Bulk modulus, Young's modulus, maximum zone-centre phonon frequency without LO shift and transverse speed of sound for crystals of space group Fm-3m that contain gold, as calculated

We list below the bulk modulus, Young's modulus, maximum zone-centre phonon frequency without LO shift and transverse speed of sound of 9 crystals of space group Fm-3m that contain gold. None of these numbers is measured: all come from PET-OMat-S calculations run in UPET.

\begin{tabular}{lrrrr}
\hline
crystal & bulk modulus (GPa) & Young's modulus (GPa) & max. phonon at Γ, no LO shift (cm⁻¹) & transverse speed of sound (km/s) \\
\hline
VAu7 & 131.5 & 46.85 & 158.68 & 0.99 \\
Cu7Au & 142.5 & 117.57 & 246.32 & 2.03 \\
NiAu7 & 141.4 & 42.62 & 158.61 & 0.92 \\
AuPt7 & 234.2 & 125.14 & 187.12 & 1.47 \\
FeAu7 & 135.9 & 40.36 & 149.14 & 0.90 \\
Au7Mo & 130.4 & 43.65 & 153.99 & 0.94 \\
Au7Pd & 140.2 & 41.95 & 151.41 & 0.91 \\
Au7Pt & 150.0 & 46.13 & 148.03 & 0.93 \\
CrAu7 & 85.0 & 54.48 & 165.47 & 1.08 \\
\hline
\end{tabular}

Crystals with a higher maximum zone-centre phonon frequency without LO shift mostly have a higher transverse speed of sound as well. Au7Pd and Au7Pt go against this. Although Au7Pd has the higher maximum zone-centre phonon frequency without LO shift of the two (151.41 cm⁻¹ and 148.03 cm⁻¹), its transverse speed of sound of 0.91 km/s is lower than the 0.93 km/s of Au7Pt. Of all the crystals in the table, Cu7Au has the highest maximum zone-centre phonon frequency without LO shift, 246.32 cm⁻¹, and Au7Pt the lowest, 148.03 cm⁻¹.